Crystals of three elements: density and elastic constant C13 from calculation

The table below lists the density and elastic constant C13 of 6 crystals of three elements, all calculated with PBE+D3 in VASP.

| crystal | structure | density (g/cm³) | C13 (GPa) |
|---|---|---|---|
| Al3SbAs2 | I-4m2 | 3.871 | 47.43 |
| Zn2TeS | P-4m2 | 5.078 | 49.04 |
| Cd2TeS | P-4m2 | 5.362 | 42.17 |
| LaHS | P4/nmm | 5.378 | 53.27 |
| ZnSiN2 | R-3m | 5.855 | 91.87 |
| ZnGeN2 | R-3m | 7.139 | 80.72 |

- A higher density generally goes with a higher elastic constant C13 here, although individual crystals may not follow it.
- The rule does not hold for every pair. Cd2TeS has a higher density than Al3SbAs2 (5.362 g/cm³ against 3.871 g/cm³), yet a lower elastic constant C13 (42.17 GPa against 47.43 GPa).
- Splitting the table helps: the 3 entries that contain zinc average 73.88 GPa in elastic constant C13, the remaining ones 47.62 GPa.